# Calculated change in volume per atom, substitution energy and distance to the site's neighbours of barium-doped crystals

The 17 barium-doped crystals considered here were each calculated with MACE-MPA-0, using MACE, and their change in volume per atom, substitution energy and distance to the site's neighbours are collected in the table.

| crystal | crystal structure | defect | change in volume (%) | substitution energy (eV) | mean distance to neighbours (Å) |
|---|---|---|---|---|---|
| CsRbH2 | P4/mmm | Ba-doped, cell of 32 atoms | -4.914 | -0.35 | 2.88 |
| CsMgCl3 | P6_3/mmc | Ba-doped, cell of 30 atoms | -4.488 | -0.02 | 3.62 |
| Rb | bcc | Ba-doped, cell of 32 atoms | -0.764 | 0.57 | 4.84 |
| KNbO3 | P4mm | Ba-doped, cell of 40 atoms | -0.110 | -2.53 | 2.88 |
| Sr2PH | P3m1 | Ba-doped, cell of 36 atoms | 0.668 | -0.03 | 3.17 |
| ThOs2B2 | Fddd | Ba-doped, cell of 30 atoms | 1.183 | 2.40 | 3.08 |
| Sr2ZrTiO6 | I4/m | Ba-doped, cell of 30 atoms | 1.269 | 0.31 | 2.91 |
| LaIrSi3 | I4mm | Ba-doped, cell of 25 atoms | 1.320 | 1.77 | 3.33 |
| Sr3CaSe4 | Pm-3m | Ba-doped, cell of 32 atoms | 1.384 | 0.29 | 3.20 |
| SrGa2H2 | P-3m1 | Ba-doped, cell of 40 atoms | 1.567 | 0.02 | 2.67 |
| Sr2HfO4 | Pbam | Ba-doped, cell of 28 atoms | 1.861 | 0.80 | 2.70 |
| LaCeFe2Si2 | P4mm | Ba-doped, cell of 24 atoms | 2.815 | 1.40 | 3.31 |
| La2O3 | P-3m1 | Ba-doped, cell of 30 atoms | 2.880 | 2.92 | 2.76 |
| LaC2 | I4/mmm | Ba-doped, cell of 24 atoms | 3.253 | 1.40 | 2.93 |
| YSc2N3 | Immm | Ba-doped, cell of 30 atoms | 3.962 | 5.99 | 2.59 |
| LiTaO3 | R3c | Ba-doped, cell of 40 atoms | 6.137 | 9.55 | 2.51 |
| ScN | rock salt | Ba-doped, cell of 32 atoms | 6.213 | 8.00 | 2.50 |

Crystals with a larger change in volume per atom tend to have a higher substitution energy as well, although the trend is not without exceptions. An exception is Ba-doped SrGa2H2. Its change in volume per atom (1.567 %) is larger than that of Ba-doped ThOs2B2 (1.183 %), yet its substitution energy, 0.02 eV, is lower than the 2.40 eV of Ba-doped ThOs2B2. All defects are taken as neutral. Their energies are given for atoms exchanged with the pure elements.